For 8 crystals with the rock-salt structure, the elastic constant C11, lattice parameter a and bulk modulus were calculated with PET-OMat-S using UPET 0.3.1. The results are tabulated below.

| crystal | C11 (GPa) | a (Å) | bulk modulus (GPa) |
|---|---|---|---|
| LiH | 83 | 4.00 | 38.13 |
| PbSe | 106 | 6.22 | 42.51 |
| ScTe | 146 | 5.90 | 64.26 |
| ScSe | 181 | 5.48 | 81.43 |
| YS | 216 | 5.53 | 92.35 |
| ScS | 220 | 5.22 | 97.36 |
| HfAs | 302 | 5.42 | 125.38 |
| CoH | 366 | 3.70 | 204.49 |

At the top of the range for bulk modulus stood CoH with 204.49 GPa, and at the bottom stood LiH with 38.13 GPa. The sequence by bulk modulus and the sequence by elastic constant C11 were the same throughout the table. The bulk modulus decreased steadily down the group: ScS 97.36 GPa, ScSe 81.43 GPa, ScTe 64.26 GPa.